**Bulk modulus and volume per atom across crystals of three elements**

The bulk modulus and volume per atom of 16 crystals of three elements were calculated with PBEsol in the unnamed plane-wave code and are gathered in the table that follows.

```
crystal            bulk modulus (GPa)  volume per atom (Å³)
Hg3Te2S (P3m1)                   45.3                  31.3
Ga2InSb3 (C222)                  47.9                  30.5
SiGe2Sn (Pmm2)                   63.4                  24.8
Sn5PbS6 (C2/m)                   59.6                  24.0
SiSnS (P4/nmm)                   52.4                  19.9
CoPtCl6 (R-3)                    41.0                  19.9
Ba3In2O6 (I4/mmm)                99.3                  17.1
In3CoNi2 (Cmmm)                 122.8                  16.7
TaWMo2 (P2/m)                   274.2                  15.9
TaNbAl6 (C2/m)                  136.4                  15.6
ScGa3C3 (P-6m2)                 121.1                  13.7
Al2NiCu (P4/mmm)                152.8                  12.2
Ga2CoNi (P4mm)                  187.7                  11.7
TaNb2C3 (R32)                   294.9                  11.3
MoSi3C4 (P3m1)                  224.8                  10.9
Mg2TaN3 (C2/m)                  194.0                  10.3
```

The volume per atom ranges from 10.3 Å³ for Mg2TaN3 to 31.3 Å³ for Hg3Te2S. The bulk modulus and the volume per atom largely move against each other, and a smaller volume per atom is found mostly among the crystals whose bulk modulus is higher. Compare TaWMo2 with Al2NiCu. The former has the higher bulk modulus, 274.2 GPa against 152.8 GPa, but its volume per atom is larger, 15.9 Å³ against 12.2 Å³. A similar exception holds for SiGe2Sn compared with CoPtCl6: with 63.4 GPa against 41.0 GPa, SiGe2Sn has the higher bulk modulus, but its volume per atom is larger, at 24.8 Å³ as opposed to 19.9 Å³ for CoPtCl6.